## Calculated effective electron mass, minimum direct gap and mean nearest-neighbour distance of crystals that contain hafnium

The table lists the effective electron mass, minimum direct gap and mean nearest-neighbour distance of 17 crystals that contain hafnium, calculated with PBEsol in VASP.

```
crystal	structure	electron mass (mₑ)	minimum direct gap (eV)	mean nearest-neighbour distance (Å)
HfSnSe2S2	C2	0.60	1.091	2.435
LaHfNO2	Pmma	0.51	1.272	2.136
HfO2	C2/m	2.59	5.174	1.984
Hf3TiO8	P-43m	2.07	3.466	1.988
Hf3SnO8	Pmm2	0.45	2.803	2.038
ZrHfPb3O7	I4mm	0.44	1.839	2.154
HfSi2SnO8	I-4m2	0.42	2.871	1.713
HfSi3O8	P2/m	0.75	1.759	1.816
ZrHf2Pb3O9	Amm2	0.33	2.805	2.097
Zr2HfSnO8	Pmm2	0.45	2.574	2.055
Zr3HfSe8	P-43m	0.22	0.427	2.657
Ca3HfTi2O9	P-3m1	0.61	2.465	2.054
Hf2GeSnO8	Cm	0.46	2.795	1.920
BaLa2HfO6	R32	0.51	2.281	2.171
ZrHfSi2O8	Amm2	0.40	3.087	1.860
Ba3HfTi2O9	P-3m1	0.61	2.296	2.160
HfSnO4	I4_1/a	0.38	3.090	2.011
```

- Crystals with a larger minimum direct gap mostly have a smaller mean nearest-neighbour distance, though not without exception.
- ZrHf2Pb3O9 has a larger minimum direct gap than HfSi3O8 (2.805 eV against 1.759 eV), yet its mean nearest-neighbour distance is larger: 2.097 Å against 1.816 Å.
- The largest mean nearest-neighbour distance in the table belongs to Zr3HfSe8 (2.657 Å), the smallest to HfSi2SnO8 (1.713 Å).